### Computed volume per atom and minimum direct gap for crystals that contain oxygen

Here are 14 crystals that contain oxygen. We calculated their volume per atom and minimum direct gap with PBEsol, using VASP 6.6.1. The mean atomic mass is here for reference. It's fixed by the formula, not computed.

```json
[
  {"crystal": "HfO2 (C2/m)", "volume per atom (Å³)": 14.26, "mean atomic mass (u)": 70, "minimum direct gap (eV)": 5.174},
  {"crystal": "K2Hf2O5 (Pnna)", "volume per atom (Å³)": 14.79, "mean atomic mass (u)": 57, "minimum direct gap (eV)": 4.470},
  {"crystal": "La2O3 (R-3)", "volume per atom (Å³)": 18.41, "mean atomic mass (u)": 65, "minimum direct gap (eV)": 3.779},
  {"crystal": "ZrSnPb2O6 (R3m)", "volume per atom (Å³)": 14.12, "mean atomic mass (u)": 72, "minimum direct gap (eV)": 2.950},
  {"crystal": "PbSeO3 (P2_1/m)", "volume per atom (Å³)": 15.62, "mean atomic mass (u)": 67, "minimum direct gap (eV)": 2.813},
  {"crystal": "ZrTi2Pb3O9 (Cmm2)", "volume per atom (Å³)": 13.24, "mean atomic mass (u)": 64, "minimum direct gap (eV)": 2.571},
  {"crystal": "LuYBi2O6 (P3m1)", "volume per atom (Å³)": 14.00, "mean atomic mass (u)": 78, "minimum direct gap (eV)": 2.134},
  {"crystal": "Sr4ZrTi3O12 (Pmmm)", "volume per atom (Å³)": 12.41, "mean atomic mass (u)": 39, "minimum direct gap (eV)": 2.113},
  {"crystal": "Al2AgAuO4 (P-6m2)", "volume per atom (Å³)": 11.01, "mean atomic mass (u)": 53, "minimum direct gap (eV)": 1.798},
  {"crystal": "HfTi2O6 (I4/mmm)", "volume per atom (Å³)": 9.62, "mean atomic mass (u)": 41, "minimum direct gap (eV)": 1.264},
  {"crystal": "YZnPO (R-3m)", "volume per atom (Å³)": 16.03, "mean atomic mass (u)": 50, "minimum direct gap (eV)": 1.262},
  {"crystal": "Li4MgGeO4 (C2/m)", "volume per atom (Å³)": 9.29, "mean atomic mass (u)": 19, "minimum direct gap (eV)": 1.108},
  {"crystal": "Li2NbVO6 (Fm-3m)", "volume per atom (Å³)": 11.01, "mean atomic mass (u)": 25, "minimum direct gap (eV)": 0.563},
  {"crystal": "TiCu2WO6 (R-3)", "volume per atom (Å³)": 10.35, "mean atomic mass (u)": 45, "minimum direct gap (eV)": 0.220}
]
```

Now compare the mean atomic mass with the minimum direct gap. A higher mean atomic mass mostly comes with a larger minimum direct gap. But look at LuYBi2O6 and K2Hf2O5. LuYBi2O6 has the higher mean atomic mass, 78 u against 57 u. Yet its minimum direct gap is smaller: 2.134 eV against 4.470 eV. Put YZnPO and Sr4ZrTi3O12 side by side as well. Mean atomic mass: 50 u for YZnPO, 39 u for Sr4ZrTi3O12. So YZnPO is the one with the higher mean atomic mass. Minimum direct gap: 1.262 eV for YZnPO, 2.113 eV for Sr4ZrTi3O12. Here the minimum direct gap of YZnPO is the smaller one. For the minimum direct gap, the two ends are HfO2 at 5.174 eV and TiCu2WO6 at 0.220 eV. Split the table. The 3 crystals that contain hafnium have a mean minimum direct gap of 3.636 eV. The others have 1.937 eV.